### Crystals that contain sulfur: minimum optical phonon frequency, maximum zone-centre phonon frequency without LO shift and volume per atom

For 14 crystals that contain sulfur, the minimum optical phonon frequency, maximum zone-centre phonon frequency without LO shift and volume per atom were calculated at the optB88-vdW level in SIESTA. The results are tabulated below.

| crystal | min. optical phonon at Γ (cm⁻¹) | max. phonon at Γ, no LO shift (cm⁻¹) | volume per atom (Å³) |
|---|---|---|---|
| WSO (P-6m2) | 15.6 | 670.15 | 14.757 |
| FeS (P4/nmm) | 237.7 | 395.00 | 16.084 |
| TaCrS4 (P-6m2) | 24.6 | 447.23 | 18.183 |
| TaMoS4 (P-6m2) | 26.8 | 433.76 | 19.090 |
| MoSeS (P3m1) | 139.9 | 366.12 | 19.712 |
| ZrTiS4 (P-3m1) | -60.5 | 359.12 | 20.966 |
| TiSeS (P3m1) | 118.0 | 344.52 | 21.084 |
| GaS (P6_3/mmc) | 35.6 | 356.70 | 22.315 |
| ZrHfSeS3 (P3m1) | 25.3 | 325.04 | 23.123 |
| MgS (wurtzite) | 94.7 | 337.13 | 23.370 |
| ZrSeS (P3m1) | 111.0 | 302.44 | 24.441 |
| InAgS2 (I-42d) | 32.5 | 302.97 | 25.232 |
| Mg3Se2S (I-4m2) | 73.7 | 359.92 | 25.799 |
| HgS (wurtzite) | 13.8 | 288.02 | 27.011 |

- The upper end of the volume per atom range was 27.011 Å³, for HgS. The lower end was 14.757 Å³, for WSO.
- In most cases, the crystals with the higher maximum zone-centre phonon frequency without LO shift showed the smaller volume per atom.
- Against the tendency, Mg3Se2S shows a higher maximum zone-centre phonon frequency without LO shift than ZrHfSeS3 (359.92 cm⁻¹ vs. 325.04 cm⁻¹), while its volume per atom is larger (25.799 Å³ vs. 23.123 Å³).
- MoSeS (366.12 cm⁻¹) and Mg3Se2S (359.92 cm⁻¹) were nearly equal in maximum zone-centre phonon frequency without LO shift. The volume per atom, however, was 19.712 Å³ for MoSeS and 25.799 Å³ for Mg3Se2S.

In the phonon table, imaginary frequencies were recorded as negative values. Any such value indicated that the structure was not stable in the form calculated.